**Mean nearest-neighbour distance, bulk modulus and Poisson's ratio of crystals of space group R3**

For 7 crystals of space group R3, the table gives mean nearest-neighbour distance, bulk modulus and Poisson's ratio as calculated with MACE-MPA-0 in MACE 0.3.16.

```
crystal        mean nearest-neighbour distance (Å)  bulk modulus (GPa)  Poisson's ratio
Li2NbAsO6                                    1.925                74.4           0.3190
Zr3Ge3N8                                     1.908               112.6           0.3207
TiAlBi2O6                                    2.033               114.0           0.3340
LaSc2TiO6                                    2.094               134.5           0.3343
Zn4Si2GeSnO12                                1.911               154.9           0.4100
LuScO3                                       2.103               162.8           0.2862
Al3FeO6                                      1.894               205.8           0.2696
```

No clear link between the Poisson's ratio and the mean nearest-neighbour distance can be seen here.